Below are 11 crystals of space group P2_1/m that contain sulfur with their mean nearest-neighbour distance and density. All values are calculated: PET-OMat-S, run in UPET 0.3.1.

```
crystal,mean nearest-neighbour distance (Å),density (g/cm³)
Al6S7,2.4060,2.65
KLaSiS4,2.4103,2.96
Rb2Li2SeS,2.8231,3.19
LiSbS2,2.5334,3.69
ZrTiS4,2.4920,3.86
AlBiS3,2.4999,4.59
HfTiS4,2.4935,5.16
NbMoS3,2.4365,5.40
ZrHfS4,2.5730,5.42
HfSnS4,2.5557,5.47
Mo2S3,2.3917,5.74
```

The density and the mean nearest-neighbour distance show no clear connection here. Rb2Li2SeS has the largest mean nearest-neighbour distance in the table, 2.8231 Å. Mo2S3 has the smallest, 2.3917 Å.